Calculated Young's modulus, volume per atom and elastic constant C12 for crystals of space group R3m

Entries: 17 crystals of space group R3m. Columns: Young's modulus, volume per atom and elastic constant C12, as calculated with PET-OMat-S in UPET. Calculations like these leave open whether each crystal can be made. A few have never existed outside of paper.

\begin{tabular}{lrrr}
\hline
crystal & Young's modulus (GPa) & volume per atom (Å³) & C12 (GPa) \\
\hline
PdSnSb2 & 20.69 & 31.509 & 41.40 \\
Cd2TeSe & 37.39 & 33.066 & 29.62 \\
Cd4HgSe5 & 40.27 & 30.084 & 33.62 \\
MgZn3CdTe5 & 43.39 & 31.870 & 29.07 \\
In5Sb4P & 47.51 & 34.469 & 28.78 \\
MnCrCd2Pt2 & 47.52 & 21.262 & 96.23 \\
CrCd2Pt2Ru & 49.53 & 19.681 & 36.91 \\
In4SbAsP2 & 63.21 & 29.629 & 29.21 \\
SrZrPd2As2 & 63.47 & 22.524 & 60.03 \\
Zn7Se3S4 & 79.32 & 21.646 & 45.52 \\
Al5AsP4 & 114.35 & 21.389 & 49.32 \\
Co2PdRuSi8 & 116.79 & 14.243 & 105.27 \\
Al2CuAg & 116.80 & 15.502 & 78.90 \\
AlBSbN & 153.54 & 14.890 & 55.78 \\
TiTaNb2Ni8 & 227.66 & 12.849 & 141.12 \\
ZrHf6C4N3 & 395.76 & 12.246 & 127.63 \\
Ta3VWC5 & 445.95 & 10.672 & 195.84 \\
\hline
\end{tabular}

In most cases a higher elastic constant C12 comes with a smaller volume per atom. SrZrPd2As2 and CrCd2Pt2Ru run against this: SrZrPd2As2 has the higher elastic constant C12 (60.03 GPa against 36.91 GPa), yet its volume per atom is larger, 22.524 Å³ against 19.681 Å³. MnCrCd2Pt2 against AlBSbN breaks the tendency too. The elastic constant C12 of MnCrCd2Pt2 is higher (96.23 GPa vs. 55.78 GPa), but its volume per atom, 21.262 Å³, is larger than the 14.890 Å³ of AlBSbN.